Density of states near the Fermi level, formation energy and lattice parameter a of crystals of space group Pm that contain germanium

The table covers 6 crystals of space group Pm that contain germanium. Their density of states near the Fermi level, formation energy and lattice parameter a were not measured but calculated, using PBEsol as implemented in VASP. The column of mean atomic mass was derived from the chemical formula alone and was not calculated.

| crystal | DOS within 0.2 eV of the Fermi level (states/eV per atom) | mean atomic mass (u) | formation energy (eV/atom) | a (Å) |
|---|---|---|---|---|
| Ta4Ge3C | 0.49 | 119 | 0.1418 | 7.0191 |
| PtIr3Ge4 | 0.34 | 133 | -0.4090 | 5.5556 |
| ZrNiPt2Ge4 | 0.50 | 104 | -0.4543 | 5.7934 |
| NiIr3Si2Ge2 | 0.27 | 105 | -0.5455 | 5.4452 |
| Pt4SiGe3 | 0.24 | 128 | -0.5604 | 5.7100 |
| Ni3Pd3Si2Ge | 0.25 | 69 | -0.6011 | 6.2054 |

The density of states near the Fermi level ranged from 0.24 states/eV per atom for Pt4SiGe3 to 0.50 states/eV per atom for ZrNiPt2Ge4. Where the density of states near the Fermi level was higher, the formation energy was mostly higher too. ZrNiPt2Ge4 and Ta4Ge3C did not fit this. The density of states near the Fermi level of ZrNiPt2Ge4 was higher (0.50 states/eV per atom against 0.49 states/eV per atom), but its formation energy, -0.4543 eV/atom, was lower than the 0.1418 eV/atom of Ta4Ge3C. Of the crystals in the table, 3 contain silicon. Their mean density of states near the Fermi level was 0.25 states/eV per atom, against 0.44 states/eV per atom for the others.